Overview of crystals of two elements with calculated volume per atom and density

We calculate the volume per atom and density of 8 crystals of two elements with PBEsol, using VASP, and collect the values in the table below.

```
crystal     structure  volume per atom (Å³)  density (g/cm³)
PtO2             Pnnm                  10.7           11.799
Ni3Mo            Pmmn                  11.4            9.886
Co3Pd            Pmmm                  11.6           10.150
Ti2Zn          I4/mmm                  15.5            5.742
Al4Ag          I4/mmm                  16.2            4.421
CeC         rock salt                  16.8            7.512
Si2Ge           P-3m1                  20.9            3.417
In2Bi    antifluorite                  33.3            7.285
```

The largest volume per atom belongs to In2Bi (33.3 Å³), the smallest to PtO2 (10.7 Å³). Ranking the crystals by volume per atom and by density gives broadly opposite orders, with a larger volume per atom usually meaning a lower density. CeC departs from this tendency: its volume per atom is larger than that of Ti2Zn (16.8 Å³ against 15.5 Å³), yet its density is higher (7.512 g/cm³ against 5.742 g/cm³). CeC has the larger volume per atom, yet it is denser than Ti2Zn. Its atoms are heavier on average, 76.1 u against 53.7 u, and since density is the mean atomic mass divided by the volume per atom, this accounts for the difference.